The table below holds calculated values of change in volume per atom, maximum gap near the Fermi level and distance to the site's neighbours for 13 point defects in crystals that contain zinc. All of them come from r2SCAN+rVV10 runs in the unnamed plane-wave code.

```
crystal,crystal structure,defect,change in volume (%),max. gap near the Fermi level (eV),mean distance to neighbours (Å)
MgZn3O4,P-4m2,"F-doped, cell of 32 atoms",1.863,1.512,2.143
ZnSnP2,I-42d,"W-doped, cell of 32 atoms",-1.127,0.383,2.362
ZnO,zinc blende,"Pb-doped, cell of 32 atoms",3.581,1.574,2.310
TiZnO3,R3c,"Zr-doped, cell of 40 atoms",1.825,3.306,2.019
ZnAg2I4,Pmn2_1,"Fe-doped, cell of 28 atoms",-0.019,0.904,2.627
Cu2ZnSnS4,I-4,"Pb-doped, cell of 32 atoms",3.867,0.367,2.744
ZnSnO3,R-3,"Fe-doped, cell of 40 atoms",-1.533,1.054,1.966
Y2ZnNiO6,R-3,"Al-doped, cell of 40 atoms",-0.933,0.945,1.902
InGaZnO4,R3m,"Si-doped, cell of 28 atoms",-0.361,1.783,1.756
ZnAlGaO4,Imma,"Sb-doped, cell of 28 atoms",5.191,1.110,2.186
ZnSe,wurtzite,"B-doped, cell of 36 atoms",-1.597,1.807,2.153
Zn2SeS,P3m1,"11.1% I, +1% biaxial strain in the (0001) plane",0.981,2.036,2.774
ZnTe,zinc blende,6.25% Cl,-0.246,1.583,2.619
```

The maximum gap near the Fermi level and the distance to the site's neighbours show no clear relation in this table.